Calculated maximum zone-centre phonon frequency without LO shift, shear modulus and transverse speed of sound, crystals that contain palladium

The table below lists the maximum zone-centre phonon frequency without LO shift, shear modulus and transverse speed of sound of 16 crystals that contain palladium, all calculated with PET-OMat-S in UPET. Some of these crystals exist only on paper. Calculations of this kind gave no indication whether all of them can be made.

```
crystal       structure  max. phonon at Γ, no LO shift (cm⁻¹)  shear modulus (GPa)  transverse speed of sound (km/s)
Fe2Co2Ni3Pd        Pmm2                                267.20                85.89                              3.06
Co7Pd              Fmmm                                261.41                85.32                              3.02
Co3Pd        Cu3Au type                                236.00                88.00                              3.01
MnFe4Ni3Pd2        P4mm                                266.36                79.34                              2.97
CoNi2Pd             R3m                                278.55                83.68                              2.94
Co2NiPd            Pmmm                                243.06                81.21                              2.89
CoPdPtRu           Pmmm                                216.55                96.56                              2.66
NiPdSi4            R-3m                                336.36                32.10                              2.49
ScPd7As2         I4/mmm                                225.04                42.47                              2.13
MnPd7              Cmmm                                206.15                48.89                              2.11
PdPtSiGe           P2_1                                347.39                40.36                              2.00
Na4NiPdAs4         C2/m                                314.83                14.12                              1.84
AgPd2Sn2           P3m1                                188.24                25.95                              1.68
PdPt3        Cu3Au type                                195.24                41.69                              1.50
AuPd3Sn4           C2/m                                188.20                18.21                              1.38
Pd3Sn7            Im-3m                                170.90                 8.85                              1.04
```

The transverse speed of sound ranged from 1.04 km/s for Pd3Sn7 up to 3.06 km/s for Fe2Co2Ni3Pd. Crystals with a higher shear modulus mostly had a higher transverse speed of sound as well. One case ran the other way: CoPdPtRu, with the higher shear modulus (96.56 GPa against 85.32 GPa for Co7Pd), had a transverse speed of sound of 2.66 km/s, lower than the 3.02 km/s of Co7Pd. For MnPd7 and NiPdSi4 the tendency did not hold either. The shear modulus was 48.89 GPa for MnPd7 and 32.10 GPa for NiPdSi4, so the shear modulus of MnPd7 was higher. The transverse speed of sound was 2.11 km/s for MnPd7 and 2.49 km/s for NiPdSi4, so the transverse speed of sound of MnPd7 was lower.